This table gives calculated mean nearest-neighbour distance and work function for 11 films with (100) faces. The method is r2SCAN, and the program is VASP.

```
crystal        crystal structure    film  mean nearest-neighbour distance (Å)  work function (eV)
CuPt(100)                   C2/m  14.6 Å                                 2.57                4.76
NiAs2(100)                  Pnnm   4.7 Å                                 2.25                4.93
ZrTiN(100)                Pmn2_1   4.7 Å                                 2.02                3.36
Hf3Si2(100)               P4/mbm  10.5 Å                                 2.60                3.84
NaGa4(100)                I4/mmm   8.4 Å                                 2.67                3.93
Ti2SiGe(100)              Pmn2_1   3.7 Å                                 2.52                4.38
SrAuSi3(100)                I4mm   8.8 Å                                 2.60                3.73
NiCu5(100)                  C2/m   7.5 Å                                 2.44                4.39
HfSi(100)                   Pnma  17.1 Å                                 2.56                2.67
TiCoSiGe(100)             Pmn2_1   7.6 Å                                 2.37                4.54
SnPb2Se3(100)             I4/mmm   6.4 Å                                 2.95                4.19
```

The work function ranges from 2.67 eV for HfSi(100) to 4.93 eV for NiAs2(100). No clear connection between the work function and the mean nearest-neighbour distance appears among these crystals.